**Electron affinity, band gap and ionisation energy computed for films with (11-20) faces**

Listed below are the electron affinity, band gap and ionisation energy of 18 films with (11-20) faces, as calculated using PBEsol and the VASP code. Structural relaxation had been carried out beforehand using r2SCAN.

```
crystal             crystal structure             film  electron affinity (eV)  band gap (eV)  ionisation energy (eV)
CdSiSbN(11-20)                   P3m1            3.9 Å                     3.3            1.6                     5.0
MgO(11-20)                   wurtzite            8.3 Å                     2.5            3.1                     5.6
Cd3Hg2Se2S3(11-20)                R3m            8.6 Å                     4.6            1.1                     5.7
SrGaSiH(11-20)                   P3m1            8.4 Å                     3.4            0.5                     3.9
ScInN2(11-20)                    P3m1            3.6 Å                     3.0            1.5                     4.5
Ge2SnTe2Se(11-20)                P3m1            6.3 Å                     4.3            0.7                     5.0
Rb2PtC2(11-20)                  P-3m1            5.5 Å                     0.6            0.6                     1.2
Y2ScAlO6(11-20)                 P-6m2            7.1 Å                     1.9            3.2                     5.1
PbSbAsO6(11-20)                  P312            5.2 Å                     3.6            3.0                     6.6
BaCd2P2(11-20)                  P-3m1            6.7 Å                     3.4            0.5                     3.9
CsGeCl3(11-20)                    R3m            7.7 Å                     2.7            3.1                     5.8
AlBPN(11-20)                     P3m1            6.3 Å                     3.5            1.8                     5.3
MgS2(11-20)                      R-3m           21.9 Å                     4.1            1.0                     5.1
MgCdSe2(11-20)                    R3m            6.5 Å                     3.9            2.0                     5.9
Si5Sn(11-20)                     P3m1  8.0 Å, H-capped                     3.6            1.1                     4.7
B2PN(11-20)                       R3m            8.6 Å                     4.7            0.2                     4.9
Si2GeSn(11-20)                   P3m1  8.2 Å, H-capped                     3.4            1.3                     4.7
LiTaO3(11-20)                     R3c            5.2 Å                     2.4            3.9                     6.3
```

The data suggest that the ionisation energy is generally higher in crystals whose band gap is larger. An exception is ScInN2(11-20): its band gap (1.5 eV) is larger than that of Ge2SnTe2Se(11-20) (0.7 eV), yet its ionisation energy (4.5 eV) is lower than that of Ge2SnTe2Se(11-20) (5.0 eV).